Here are 11 point defects in crystals that contain germanium, each with its distance to the site's neighbours, density of states near the Fermi level and change in volume per atom as calculated by PBE. The calculations were run in GPAW 26.7.0.

| crystal | crystal structure | defect | mean distance to neighbours (Å) | DOS within 0.4 eV of the Fermi level (states/eV per atom) | change in volume (%) |
|---|---|---|---|---|---|
| Ge3C2 | Cm | 25% B | 1.790 | 0.1 | 2.00 |
| Si3Ge5C2 | Cm | 10% Sb | 2.624 | 0.1 | 2.37 |
| Si4Ge3C | P-43m | 12.5% Al | 2.038 | 0.2 | 0.87 |
| SnGeSiC | R3m | Ga-doped, cell of 32 atoms | 2.352 | 0.2 | -0.42 |
| LiGeB4 | Pmmm | Pb-doped, cell of 24 atoms | 2.782 | 0.3 | 7.57 |
| Ru2SiGe | P4/mmm | 25% As | 2.597 | 0.3 | 1.77 |
| LaIrGe3 | I4mm | 16.7% Ga | 2.624 | 0.3 | -0.04 |
| Zr2SiGe | P2_1/m | 6.25% Nb | 2.797 | 0.3 | -0.82 |
| BaZrAl4Ge4 | P2/m | 12.5% In | 2.708 | 0.4 | 2.35 |
| PtGe2 | Pnnm | 6.25% Ga, +1% biaxial strain in the (100) plane | 2.591 | 0.4 | 0.38 |
| Nb5Ge3 | I4/mcm | 8.33% Bi | 2.812 | 0.5 | 2.16 |

The distance to the site's neighbours does not appear to follow the change in volume per atom in any clear way for this set of crystals. The largest change in volume per atom belongs to Pb-doped LiGeB4 (7.57 %), while Zr2SiGe with 6.25% Nb has the smallest (-0.82 %).